The table lists mean nearest-neighbour distance and density for 10 crystals of space group Pmm2, calculated with CHGNet 0.3.0 in the chgnet package. Mean atomic mass comes from the formula, not from the calculations.

| crystal | mean atomic mass (u) | mean nearest-neighbour distance (Å) | density (g/cm³) |
|---|---|---|---|
| HfSn3O8 | 55.2 | 2.054 | 7.8 |
| Ir2RuW | 167.3 | 2.699 | 18.9 |
| MgCdSeS | 61.9 | 2.550 | 3.9 |
| Al4As3P | 45.5 | 2.427 | 3.3 |
| AlInAsP | 61.9 | 2.502 | 4.2 |
| NbCrN2 | 43.2 | 2.108 | 7.3 |
| Al3InAs2P2 | 50.9 | 2.444 | 3.6 |
| FeCoNiCu | 59.3 | 2.461 | 8.7 |
| NaY2Zn8In | 69.9 | 2.723 | 6.0 |
| MnCu2SnSe4 | 77.1 | 2.459 | 5.3 |

Of all entries, NaY2Zn8In reaches the largest mean nearest-neighbour distance (2.723 Å), while HfSn3O8 has the smallest (2.054 Å). Crystals with a larger mean nearest-neighbour distance mostly have a higher mean atomic mass as well. The trend breaks for MgCdSeS and MnCu2SnSe4. Although the mean nearest-neighbour distance of MgCdSeS is larger, at 2.550 Å against 2.459 Å, its mean atomic mass of 61.9 u is lower than the 77.1 u of MnCu2SnSe4. A pair close in mean nearest-neighbour distance is Ir2RuW and NaY2Zn8In (2.699 Å, 2.723 Å). Their mean atomic masses are 167.3 u and 69.9 u.

Not all of these crystals need be possible to make. Calculations like these cannot tell, and some of the crystals exist only on paper.